Computed minimum direct gaps for crystals of space group C222

Listed below are 11 crystals of space group C222 together with their minimum direct gaps, as calculated with LDA using GPAW. All calculations start from structures relaxed beforehand with r2SCAN. Unlike the other columns, the mean atomic mass is obtained from the formula rather than from the calculations.

```
crystal       mean atomic mass (u)  minimum direct gap (eV)
Si2CO6                          18                     6.00
Si2GeO6                         25                     4.73
Al2GaN3                         28                     3.37
Si2SnO6                         30                     3.22
ZrTi3O8                         30                     2.18
Al6AsP5                         33                     1.41
HfTi3O8                         38                     2.21
Ge2SnO6                         40                     2.47
Ga6AsP5                         54                     1.39
Al4Cu2AsPSe4                    55                     0.76
In6AsP5                         77                     0.19
```

The largest minimum direct gap in the table belongs to Si2CO6 (6.00 eV), the smallest to In6AsP5 (0.19 eV). A crystal with a larger minimum direct gap usually has a lower mean atomic mass, with some exceptions.

One counterexample is Ge2SnO6, whose minimum direct gap of 2.47 eV is larger than that of ZrTi3O8 (2.18 eV). Its mean atomic mass of 40 u is nevertheless higher than the 30 u found for ZrTi3O8. Of the crystals in the table, 3 contain silicon. Their mean minimum direct gap is 4.65 eV, against 1.75 eV for the others. The minimum direct gap falls steadily along the series Al6AsP5 1.41 eV, Ga6AsP5 1.39 eV, In6AsP5 0.19 eV, in which one element descends its group of the periodic table.